### Elastic constant C44 and transverse speed of sound of crystals of space group P3m1

Using MACE with MACE-MPA-0, we obtained the elastic constant C44 and transverse speed of sound of 10 crystals of space group P3m1, listed below. Whether each of these crystals can actually be made is not settled by such calculations, and some are known only on paper.

```
crystal    C44 (GPa)  transverse speed of sound (km/s)
Ta4GeSnC4       25.6                               1.6
Ta3NbN4         40.1                               1.8
TaCo2Cu         34.5                               1.9
InNi2CuSb       40.5                               2.3
NiIr2Ru        119.0                               3.0
Al3NiCuRu       46.5                               3.0
Si3Sn           28.4                               3.0
Ta2VMoC2        85.3                               3.2
V3CrMoN5        90.7                               4.2
TiVCrN3        141.7                               4.2
```

The mean transverse speed of sound comes to 3.9 km/s across the 3 crystals that contain vanadium, and to 2.4 km/s across the others. The transverse speed of sound and the elastic constant C44 broadly rise together: where the transverse speed of sound is higher, the elastic constant C44 is mostly higher. Compare Si3Sn and Ta3NbN4: the transverse speed of sound is higher for Si3Sn (3.0 km/s against 1.8 km/s), while the elastic constant C44 of Si3Sn is lower (28.4 GPa against 40.1 GPa). Likewise, Ta2VMoC2 combines a higher transverse speed of sound than NiIr2Ru (3.2 km/s compared with 3.0 km/s) with an elastic constant C44 that is lower (85.3 GPa compared with 119.0 GPa).